### Crystals that contain selenium: minimum optical phonon frequency and maximum zone-centre phonon frequency without LO shift

For 9 crystals that contain selenium, we calculated the minimum optical phonon frequency and maximum zone-centre phonon frequency without LO shift with PET-OMAD-S in UPET, and the results are gathered in the table below.

\begin{tabular}{lrrr}
\hline
crystal & structure & min. optical phonon at Γ (cm⁻¹) & max. phonon at Γ, no LO shift (cm⁻¹) \\
\hline
CuBSe2 & P3m1 & 83.89 & 668.15 \\
GeSeS & C2 & 76.09 & 327.79 \\
Na3SbSe4 & I-43m & 60.91 & 244.19 \\
MgIn4CdSe8 & F-43m & 36.81 & 235.75 \\
InTlSe2 & I4/mcm & 17.67 & 227.29 \\
Pb2SeS & R-3m & 51.09 & 178.88 \\
Na2MgSnSe4 & C2/m & 71.61 & 264.81 \\
IrAsSe & P2\_13 & 112.11 & 268.03 \\
ZnSe & P6\_222 & 45.61 & 236.07 \\
\hline
\end{tabular}

There is a general tendency for the maximum zone-centre phonon frequency without LO shift to be higher in crystals whose minimum optical phonon frequency is higher. Compare Pb2SeS with MgIn4CdSe8. Although the minimum optical phonon frequency of Pb2SeS (51.09 cm⁻¹) is higher than that of MgIn4CdSe8 (36.81 cm⁻¹), the maximum zone-centre phonon frequency without LO shift of Pb2SeS (178.88 cm⁻¹) is lower than that of MgIn4CdSe8 (235.75 cm⁻¹). For the minimum optical phonon frequency, the two extremes are IrAsSe, at 112.11 cm⁻¹, and InTlSe2, at 17.67 cm⁻¹.